# Table of mean nearest-neighbour distance, density and formation energy for crystals of four elements

Using VASP at the TPSS level, we calculated the mean nearest-neighbour distance, density and formation energy of 11 crystals of four elements. The results are tabulated below. Unlike the other columns, the mean atomic mass requires no calculation, as it is fixed by the formula.

| crystal | mean nearest-neighbour distance (Å) | mean atomic mass (u) | density (g/cm³) | formation energy (eV/atom) |
|---|---|---|---|---|
| Cs2BaV4O12 (P4/mmm) | 1.9285 | 42 | 3.44 | -2.469 |
| ZnAl4CdO8 (F-43m) | 1.9482 | 30 | 4.81 | -2.604 |
| AlGa2SbN2 (P3m1) | 2.0816 | 53 | 5.47 | -0.419 |
| Sr2TiSnO6 (P4/mmm) | 2.1474 | 44 | 5.64 | -2.761 |
| Ca2ScTaO6 (Fm-3m) | 2.1581 | 40 | 5.10 | -3.135 |
| ScTaPb2O6 (Fm-3m) | 2.1822 | 74 | 8.98 | -2.398 |
| Ba2TaSbO6 (Fm-3m) | 2.2314 | 67 | 7.20 | -2.575 |
| AlGaSbP (Pmm2) | 2.4793 | 62 | 4.17 | -0.255 |
| TiNbSi2Ge2 (F222) | 2.5956 | 57 | 6.27 | -0.516 |
| AlInSbAs (P-4m2) | 2.6239 | 85 | 4.80 | -0.178 |
| NaLiTa2Se6 (Cmmm) | 2.6368 | 87 | 6.10 | -0.699 |

On the whole, the mean atomic mass tends to rise with the mean nearest-neighbour distance. The tendency does not hold for TiNbSi2Ge2 and ScTaPb2O6. The mean nearest-neighbour distance is 2.5956 Å for TiNbSi2Ge2 and 2.1822 Å for ScTaPb2O6, while the mean atomic mass is 57 u and 74 u respectively, so the mean atomic mass of TiNbSi2Ge2 is lower. A near-identical mean nearest-neighbour distance, 2.1581 Å for Ca2ScTaO6 and 2.1822 Å for ScTaPb2O6, does not bring a similar mean atomic mass. The values are 40 u and 74 u. The largest mean nearest-neighbour distance in the table belongs to NaLiTa2Se6, at 2.6368 Å, and the smallest to Cs2BaV4O12, at 1.9285 Å.